The table lists the volumes per atom of 14 crystals of space group P6/mmm that contain molybdenum, calculated with PBE in VASP 6.6.1. The mean atomic mass column is derived from the formula, not computed.

```
crystal   volume per atom (Å³)  mean atomic mass (u)
Co2Mo                    12.16                  71.3
Cu4Mo                    14.44                  70.0
MoSb2C3                  15.15                  62.6
Mo2Sn                    18.04                 103.5
Mo5Te                    18.19                 101.2
Mo2Sb                    18.58                 104.6
Cd2Mo                    18.95                 106.9
Hf2Mo                    19.35                 151.0
MoSn                     21.22                 107.3
TaAu2Mo2                 25.32                 153.4
MoBi2                    25.44                 171.3
Ba2Mo                    31.91                 123.5
CsMoPb4                  32.08                 176.3
Ba3Mo                    37.75                 127.0
```

Of all entries, Ba3Mo has the largest volume per atom (37.75 Å³) and Co2Mo the smallest volume per atom (12.16 Å³). Crystals with a higher mean atomic mass mostly have a larger volume per atom as well. MoBi2 and Ba3Mo are an exception. With 171.3 u against 127.0 u, MoBi2 has the higher mean atomic mass, yet its volume per atom of 25.44 Å³ is smaller than the 37.75 Å³ of Ba3Mo.